Results for point defects in crystals that contain ruthenium: change in volume per atom and distance to the site's neighbours

Below are 9 point defects in crystals that contain ruthenium with their change in volume per atom and distance to the site's neighbours. All values were calculated with SevenNet-0 in SevenNet 0.13.0.

| crystal | crystal structure | defect | change in volume (%) | mean distance to neighbours (Å) |
|---|---|---|---|---|
| TaRuN | P4/nmm | O-doped, cell of 24 atoms | 0.60 | 2.300 |
| RuP2 | Pnnm | Rh-doped, cell of 24 atoms | 0.25 | 2.403 |
| RuSi | CsCl type | As-doped, cell of 32 atoms | 1.05 | 2.579 |
| NiRu | R-3m | Al-doped, cell of 32 atoms | 0.50 | 2.650 |
| TiRu | CsCl type | 25% Zn | -2.15 | 2.653 |
| Al4CoRhRu2 | P4/mmm | 12.5% Mo | 0.60 | 2.667 |
| Ru4SiGe3 | R3 | Ir-doped, cell of 32 atoms | 0.17 | 2.796 |
| TiNbRu2 | Heusler | Ag-doped, cell of 32 atoms | 1.07 | 2.839 |
| Sr2HfRuO6 | I4/m | Na-doped, cell of 30 atoms | -0.94 | 2.877 |

Na-doped Sr2HfRuO6 has the largest distance to the site's neighbours in the table, at 2.877 Å, and O-doped TaRuN the smallest, at 2.300 Å. Comparing distance to the site's neighbours with change in volume per atom across these crystals, I find no recognisable pattern.